### A table of minimum direct gaps for crystals that contain selenium

Below you will find 10 crystals that contain selenium, together with their minimum direct gaps. These numbers were calculated using VASP 6.6.1 and RPBE+D3. The crystal structures used here had already been relaxed with PBE+D3(BJ), which is a different method. Bear in mind that the mean atomic mass needs no calculation of this kind, since it comes straight from the formula.

```
crystal	mean atomic mass (u)	minimum direct gap (eV)
Bi2Sb2Te3Se3 (Cm)	128	0.25
GaInTeSe (Cm)	98	0.23
InSe (P-6m2)	97	0.44
In6TeSe2S3 (Cm)	89	0.52
Ga3InSe4 (Cm)	80	0.69
Ga2In2Se3S (P3m1)	80	0.71
SnSeS (P3m1)	77	1.37
Ga6In2Se5S3 (P3m1)	71	0.88
Sn2SeS3 (P-3m1)	69	1.32
Ga2SeS (P3m1)	63	1.25
```

Of the crystals in the table, SnSeS has the largest minimum direct gap, at 1.37 eV, and GaInTeSe has the smallest, at 0.23 eV. The minimum direct gap and the mean atomic mass tend to move in opposite directions in this table, although not without exception.

Compared with Ga2SeS, SnSeS has the larger minimum direct gap (1.37 eV against 1.25 eV), yet its mean atomic mass of 77 u is higher than the 63 u of Ga2SeS. The 3 crystals that contain tellurium have a mean minimum direct gap of 0.33 eV, while the rest have a mean of 0.95 eV.